We calculated the mean nearest-neighbour distance, shear modulus and transverse speed of sound for 13 crystals of four elements with SevenNet-0 in SevenNet 0.13.0. The results are given in the table.

<table>
<tr><th>crystal</th><th>mean nearest-neighbour distance (Å)</th><th>shear modulus (GPa)</th><th>transverse speed of sound (km/s)</th></tr>
<tr><td>YScNb2O8 (P2)</td><td>1.982</td><td>40.10</td><td>2.9</td></tr>
<tr><td>NaNiCuS2 (P3m1)</td><td>2.400</td><td>16.07</td><td>2.0</td></tr>
<tr><td>Th2SiGeTe2 (P4/mmm)</td><td>3.083</td><td>28.95</td><td>1.9</td></tr>
<tr><td>Hf2SiGeO8 (C2/m)</td><td>1.879</td><td>113.65</td><td>3.9</td></tr>
<tr><td>Al4Ni2IrRu (R-3m)</td><td>2.539</td><td>40.92</td><td>2.2</td></tr>
<tr><td>AlGaW2S8 (Cm)</td><td>2.326</td><td>30.18</td><td>2.5</td></tr>
<tr><td>FeSO4F (C2/c)</td><td>1.621</td><td>28.20</td><td>2.9</td></tr>
<tr><td>Zn4Te2SeS (Pm)</td><td>2.484</td><td>13.62</td><td>1.6</td></tr>
<tr><td>YScIn2N4 (Cm)</td><td>2.310</td><td>75.64</td><td>3.4</td></tr>
<tr><td>Zr4Hf2C3N3 (C2/m)</td><td>2.301</td><td>126.13</td><td>3.8</td></tr>
<tr><td>AlGa2Ag3Se6 (C2)</td><td>2.508</td><td>13.37</td><td>1.6</td></tr>
<tr><td>Cu3Ag6Pd3Sn4 (Cm)</td><td>2.810</td><td>16.73</td><td>1.3</td></tr>
<tr><td>CuAg6Pd5Sn4 (Fmm2)</td><td>2.835</td><td>15.66</td><td>1.2</td></tr>
</table>

Of all entries, Th2SiGeTe2 had the largest mean nearest-neighbour distance (3.083 Å) and FeSO4F the smallest mean nearest-neighbour distance (1.621 Å). The table showed a tendency for the transverse speed of sound to be lower in crystals whose mean nearest-neighbour distance was larger. Comparing Zr4Hf2C3N3 with FeSO4F gave a counterexample. The mean nearest-neighbour distance of Zr4Hf2C3N3, 2.301 Å, was larger than that of FeSO4F, 1.621 Å, whereas its transverse speed of sound, 3.8 km/s, was higher than the 2.9 km/s found for FeSO4F. The comparison of Th2SiGeTe2 and Cu3Ag6Pd3Sn4 gave a further exception. For Th2SiGeTe2 the mean nearest-neighbour distance came out larger, at 3.083 Å against 2.810 Å, and the transverse speed of sound came out higher, at 1.9 km/s against 1.3 km/s. The crystals AlGaW2S8 and Zr4Hf2C3N3 had nearly the same mean nearest-neighbour distance, 2.326 Å and 2.301 Å, but clearly different transverse speeds of sound, 2.5 km/s and 3.8 km/s.